For 6 crystals of space group Pm-3n, the volume per atom and density were calculated with LDA using CP2K. The results are collected in the following table.

```
crystal  volume per atom (Å³)  density (g/cm³)
Cr3Si                  10.798             7.08
V3Si                   12.238             6.14
V3As                   12.432             7.61
V3Ge                   12.642             7.40
Mo3Si                  14.161             9.26
Mo3Ge                  14.540            10.29
```

Crystals with a larger volume per atom tend to have a higher density as well, although the relation is not strict. The tendency does not hold for V3Si and Cr3Si: with 12.238 Å³ the volume per atom of V3Si is larger than the 10.798 Å³ of Cr3Si, while the density of V3Si, 6.14 g/cm³, is lower than that of Cr3Si, 7.08 g/cm³. Density equals the mean atomic mass divided by the volume per atom. When these quantities are given in u and Å³, the quotient is multiplied by 1.6605 to obtain g/cm³. At the two ends of the range in volume per atom are Cr3Si, with 10.798 Å³, and Mo3Ge, with 14.540 Å³.